Listed are 7 films that contain manganese with their work function, net spin moment per atom and density of states near the Fermi level, as calculated in GPAW with PW91. Before these calculations, the structures had been relaxed with PBE.

<table>
<tr><th>crystal</th><th>crystal structure</th><th>film</th><th>work function (eV)</th><th>net moment per atom (μB)</th><th>DOS within 0.2 eV of the Fermi level (states/eV per atom)</th></tr>
<tr><td>Mn3Zn3Te4S2(10-10)</td><td>–</td><td>11 Å, S at the surface</td><td>5.23</td><td>1.067</td><td>0.5</td></tr>
<tr><td>Mn3Zn3Te4Se2(10-10)</td><td>–</td><td>11 Å, Se at the surface</td><td>5.01</td><td>1.211</td><td>0.3</td></tr>
<tr><td>MnZnTe2(10-10)</td><td>–</td><td>11 Å, Te at the surface</td><td>4.85</td><td>1.186</td><td>0.4</td></tr>
<tr><td>MnSi(001)</td><td>P2_13</td><td>6.8 Å</td><td>4.33</td><td>0.869</td><td>0.6</td></tr>
<tr><td>Mn2BiSb(11-20)</td><td>P-6m2</td><td>6.3 Å</td><td>4.23</td><td>1.799</td><td>0.5</td></tr>
<tr><td>MnFe4(111)</td><td>–</td><td>8 Å, Mn at the surface</td><td>3.73</td><td>2.704</td><td>1.4</td></tr>
<tr><td>MnO(110)</td><td>rock salt</td><td>9.4 Å</td><td>3.52</td><td>2.365</td><td>0.6</td></tr>
</table>

- Where the work function was larger, the net spin moment per atom was mostly smaller.
- The comparison of Mn3Zn3Te4Se2(10-10) with MnSi(001) ran the other way. With 5.01 eV against 4.33 eV, Mn3Zn3Te4Se2(10-10) had the larger work function, yet its net spin moment per atom of 1.211 μB was larger than the 0.869 μB of MnSi(001).
- Of the crystals listed, MnFe4(111) had the largest net spin moment per atom, 2.704 μB, and MnSi(001) the smallest net spin moment per atom, 0.869 μB.
- A mean net spin moment per atom of 1.155 μB was found for the 3 crystals that contain tellurium, and of 1.934 μB for the others.